**Crystals of space group C2/m: calculated formation energy and mean nearest-neighbour distance**

The table gives the formation energy and mean nearest-neighbour distance calculated for 13 crystals of space group C2/m. The calculations were performed with the unnamed plane-wave code at the PBEsol level. The mean atomic mass in the table is not a result of the calculations but follows directly from the chemical formula.

\begin{tabular}{lrrr}
\hline
crystal & formation energy (eV/atom) & mean atomic mass (u) & mean nearest-neighbour distance (Å) \\
\hline
TaPt5 & -0.542 & 192.73 & 2.7324 \\
CuIr & 0.487 & 127.88 & 2.4434 \\
InSn & -0.005 & 116.76 & 3.2891 \\
Ta8Nb2C5 & -0.643 & 112.90 & 2.1766 \\
CoCuAg2 & 0.341 & 84.55 & 2.6751 \\
Hf2NbVN4 & -1.499 & 69.61 & 2.1628 \\
Sr2Sb2S3O2 & -1.597 & 60.77 & 2.3218 \\
Ce3HfO8 & -3.470 & 60.57 & 2.2463 \\
Sr2CaMgCu4P4 & -0.757 & 51.48 & 2.5275 \\
Ti4Mo3N7 & -1.282 & 41.24 & 2.0763 \\
ZrTiO4 & -3.260 & 33.85 & 1.9076 \\
SnCO4 & -1.105 & 32.45 & 1.5163 \\
Sc3Al2BN6 & -1.285 & 23.64 & 1.8220 \\
\hline
\end{tabular}

The smallest mean nearest-neighbour distance is obtained for SnCO4, with 1.5163 Å, and the largest for InSn, with 3.2891 Å. A tendency for the mean atomic mass to be higher in crystals whose mean nearest-neighbour distance is larger can be seen in the table.

A deviation is observed for Sr2CaMgCu4P4 compared with Ta8Nb2C5. Its mean nearest-neighbour distance is larger (2.5275 Å against 2.1766 Å), but its mean atomic mass (51.48 u) is lower than that of Ta8Nb2C5 (112.90 u). An additional counterexample is provided by CoCuAg2 relative to CuIr. The larger mean nearest-neighbour distance is found for CoCuAg2 (2.6751 Å, as opposed to 2.4434 Å), while the mean atomic mass of CoCuAg2, at 84.55 u, is lower than that of CuIr at 127.88 u.